Calculated band gap and mean nearest-neighbour distance of crystals that contain cadmium

Listed below are the band gap and mean nearest-neighbour distance of 11 crystals that contain cadmium. All values were calculated with PBE+D3 in Quantum ESPRESSO 7.5.

| crystal | structure | band gap (eV) | mean nearest-neighbour distance (Å) |
|---|---|---|---|
| CdCO3 | R-3c | 2.70 | 1.5010 |
| MgZn2CdO4 | I4/mmm | 0.00 | 2.1409 |
| In2CdO4 | spinel | 0.99 | 2.2018 |
| ZnCdO2 | P4/mmm | 0.00 | 2.2778 |
| CdO | rock salt | 0.00 | 2.3710 |
| CdS | zinc blende | 1.09 | 2.5347 |
| CdCl2 | R-3m | 3.43 | 2.6602 |
| CdCuSb | half-Heusler | 0.00 | 2.7226 |
| CdS | WC type | 0.00 | 2.7616 |
| Cd4HgTe5 | Imm2 | 0.34 | 2.8311 |
| CdSe | rock salt | 0.00 | 2.8370 |

CdSe has the largest mean nearest-neighbour distance in the table (2.8370 Å), and CdCO3 has the smallest mean nearest-neighbour distance (1.5010 Å). The data show no clear connection between the mean nearest-neighbour distance and the band gap.